## Crystals of three elements compared by mean nearest-neighbour distance and isotopically pure lattice thermal conductivity at 300 K

The mean nearest-neighbour distance and isotopically pure lattice thermal conductivity at 300 K shown here were calculated for 18 crystals of three elements with UPET 0.3.1 at the PET-OMat-S+D3(BJ) level. Unlike the other values, the mean atomic mass comes directly from the formula.

| crystal | mean atomic mass (u) | mean nearest-neighbour distance (Å) | lattice thermal conductivity at 300 K, single isotopes (W/(m K)) |
|---|---|---|---|
| Rb2PtSe2 (Immm) | 105 | 2.8835 | 2.25 |
| ZnCd3Te4 (P-43m) | 114 | 2.7186 | 3.95 |
| Ga4In3Sb7 (R3m) | 105 | 2.6936 | 6.52 |
| MgZnTe2 (P-4m2) | 86 | 2.6841 | 10.28 |
| GaAlSb2 (P-4m2) | 85 | 2.6598 | 32.99 |
| CdSnAs2 (I-42d) | 95 | 2.6366 | 5.80 |
| TiPdGe (half-Heusler) | 76 | 2.5512 | 29.65 |
| Zn3CdSe4 (P-4m2) | 78 | 2.4805 | 7.21 |
| Al2GaAs3 (P3m1) | 58 | 2.4549 | 40.24 |
| LiZnP (half-Heusler) | 34 | 2.4422 | 12.87 |
| Zn2TeS (P3m1) | 73 | 2.4133 | 7.47 |
| Zn3TeS2 (P3m1) | 65 | 2.3744 | 8.20 |
| CuInS2 (P3m1) | 61 | 2.3363 | 4.89 |
| Rb2HgO2 (I4/mmm) | 81 | 2.3041 | 1.57 |
| Al2GaN3 (P-3m1) | 28 | 2.0401 | 19.61 |
| GaIn3N4 (P6_3mc) | 59 | 2.0352 | 55.81 |
| Ga7InN8 (P3m1) | 45 | 1.9637 | 102.93 |
| Al5GaN6 (P3m1) | 24 | 1.8971 | 137.78 |

Al5GaN6 and Rb2HgO2 mark the two ends of the range in isotopically pure lattice thermal conductivity at 300 K, with 137.78 W/(m K) and 1.57 W/(m K). Most crystals with a higher mean atomic mass have a lower isotopically pure lattice thermal conductivity at 300 K, with some exceptions. The trend does not always hold. MgZnTe2 has a higher mean atomic mass than CuInS2 (86 u against 61 u), yet its isotopically pure lattice thermal conductivity at 300 K is higher: 10.28 W/(m K) compared with 4.89 W/(m K). GaAlSb2 and Zn3TeS2 also run against the trend. The mean atomic mass of GaAlSb2 is higher (85 u against 65 u), but the isotopically pure lattice thermal conductivity at 300 K of GaAlSb2, 32.99 W/(m K), is higher than the 8.20 W/(m K) found for Zn3TeS2.